I calculated the density of states near the Fermi level and formation energy of 15 crystals of space group R3m with SCAN in VASP 6.6.1 and list the results in the table below.

| crystal | DOS within 0.2 eV of the Fermi level (states/eV per atom) | formation energy (eV/atom) |
|---|---|---|
| Si3C | 0.152 | 0.2779 |
| V2AlC | 0.524 | -0.5936 |
| SiSn2Pb5 | 0.200 | 0.1752 |
| Si3Sn2Pb3 | 0.106 | 0.3329 |
| Ge9Pb | 0.080 | 0.0813 |
| Ti2AlC | 0.334 | -0.8011 |
| AlInSbN | 0.207 | -0.0716 |
| Si3Ge3Sn2 | 0.032 | 0.1335 |
| TaVWC2 | 0.577 | -0.3662 |
| Si2Ge3Sn2C | 0.172 | 0.5277 |
| InBSbN | 0.115 | 0.0508 |
| SiSn2C5 | 0.058 | 1.1366 |
| GaInSbN | 0.202 | 0.0766 |
| HfVWC2 | 0.289 | -0.4629 |
| Ta3C2 | 0.390 | -0.5412 |

Across the table, the density of states near the Fermi level and the formation energy broadly move in opposite directions. An exception: Si2Ge3Sn2C has a higher density of states near the Fermi level than Ge9Pb (0.172 states/eV per atom against 0.080 states/eV per atom), yet its formation energy of 0.5277 eV/atom is higher than the 0.0813 eV/atom of Ge9Pb. The mean density of states near the Fermi level is 0.463 states/eV per atom for the 3 crystals that contain vanadium and 0.171 states/eV per atom for those that do not. Whether all of these crystals can actually be made is not addressed by the calculations, and some of them exist only on paper.